Here you find 9 crystals that contain carbon. For each of them, the elastic constant C44 and elastic constant C13 were calculated with PET-MAD-S 1.6 in UPET, and the table shows the results.

| crystal | structure | C44 (GPa) | C13 (GPa) |
|---|---|---|---|
| Ta3WC4 | R-3m | 214 | 211 |
| NbC | NiAs type | 131 | 202 |
| TaNbC | P31m | 119 | 172 |
| Ti2SiC | R-3m | 110 | 77 |
| CO2 | P4_12_12 | 203 | 66 |
| GeSiC2 | P6_3mc | 143 | 51 |
| Si4Ge5C | R3m | 49 | 43 |
| LaYCF | R-3m | 50 | 38 |
| RbC8 | P6/mmm | 1 | -4 |

The elastic constant C44 ranges from 1 GPa for RbC8 to 214 GPa for Ta3WC4. If you compare the elastic constant C44 and the elastic constant C13 column, you will see that a higher elastic constant C44 mostly goes with a higher elastic constant C13. Not every pair fits. Take CO2 (elastic constant C44 203 GPa, elastic constant C13 66 GPa) and NbC (elastic constant C44 131 GPa, elastic constant C13 202 GPa): CO2 has the higher elastic constant C44, yet its elastic constant C13 is lower. A further exception appears when GeSiC2 is compared with TaNbC. The elastic constant C44 of GeSiC2 is higher, at 143 GPa versus 119 GPa, while the elastic constant C13 of GeSiC2 is lower, at 51 GPa versus 172 GPa.